# Crystals of two elements: density and volume per atom

Values of density and volume per atom for 16 crystals of two elements are given below. They were calculated with the unnamed plane-wave code at the PBEsol+SOC level. The atomic mass column is taken from the formula. It was not calculated.

```
crystal             density (g/cm³)  mean atomic mass (u)  volume per atom (Å³)
Li2O (Pn-3m)                  1.401                    10                 11.81
Na3Bi (Fm-3m)                 4.165                    69                 27.70
LaB6 (Pm-3m)                  4.804                    29                 10.06
Li3Bi (Fm-3m)                 5.178                    57                 18.42
SrSn3 (Cu3Au type)            6.748                   111                 27.30
TaAl3 (I4/mmm)                6.983                    65                 15.57
GeSn (I-4m2)                  7.030                    96                 22.60
BaSn3 (Cu3Au type)            7.049                   123                 29.06
ZnTe (rock salt)              7.057                    96                 22.70
CdSe (rock salt)              7.138                    96                 22.26
GaBi (zinc blende)            7.185                   139                 32.21
SnO2 (P4_2/nmc)               7.319                    50                 11.40
YSn3 (Cu3Au type)             7.365                   111                 25.09
LaHg (CsCl type)             10.049                   170                 28.05
AuSn (NiAs type)             11.732                   158                 22.34
PtGe (I-4m2)                 13.305                   134                 16.71
```

The volume per atom ranges from 10.06 Å³ for LaB6 to 32.21 Å³ for GaBi. Where the volume per atom is larger, the mean atomic mass is mostly higher too. Compare Na3Bi with PtGe. The volume per atom is 27.70 Å³ for Na3Bi and 16.71 Å³ for PtGe. The mean atomic mass is 69 u for Na3Bi and 134 u for PtGe, so Na3Bi has the lower mean atomic mass despite its larger volume per atom. Another case is SrSn3 compared with AuSn. SrSn3 has the larger volume per atom of the two, 27.30 Å³, while AuSn has 22.34 Å³. However, the mean atomic mass of SrSn3 is 111 u, which is lower than the value for AuSn, 158 u. Na3Bi and LaHg have nearly the same volume per atom, 27.70 Å³ and 28.05 Å³. Their mean atomic masses differ clearly: 69 u against 170 u.